## Table of Debye temperature, elastic constant C12, Young's modulus and longitudinal speed of sound for crystals of two elements

The table below lists the Debye temperature, elastic constant C12, Young's modulus and longitudinal speed of sound of 8 crystals of two elements, all calculated with PBEsol in the unnamed code.

```
crystal  structure  elastic Debye temperature (K)  C12 (GPa)  Young's modulus (GPa)  longitudinal speed of sound (km/s)
LiGa2     fluorite                            175       36.9                  24.04                                 3.3
La2Zn       I4/mcm                            191       32.2                  54.08                                 3.2
IrBi3         Im-3                            206       47.9                 110.80                                 3.5
FeSb3         Im-3                            293       43.1                 122.24                                 4.5
Ta3Ir        Pm-3n                            348      131.1                 337.36                                 4.9
ScRu     CsCl type                            365      103.7                 154.04                                 5.5
V8Pt        I4/mmm                            410      152.1                 191.11                                 6.0
IrO2          Pa-3                            539      241.6                 399.06                                 6.4
```

On the whole, the longitudinal speed of sound rises along with the Debye temperature: where the Debye temperature is higher, the longitudinal speed of sound is usually higher too. Contrary to this tendency, La2Zn has a higher Debye temperature than LiGa2 (191 K against 175 K), while its longitudinal speed of sound is lower (3.2 km/s against 3.3 km/s). Of all the crystals here, IrO2 has the highest Debye temperature (539 K), while LiGa2 has the lowest (175 K).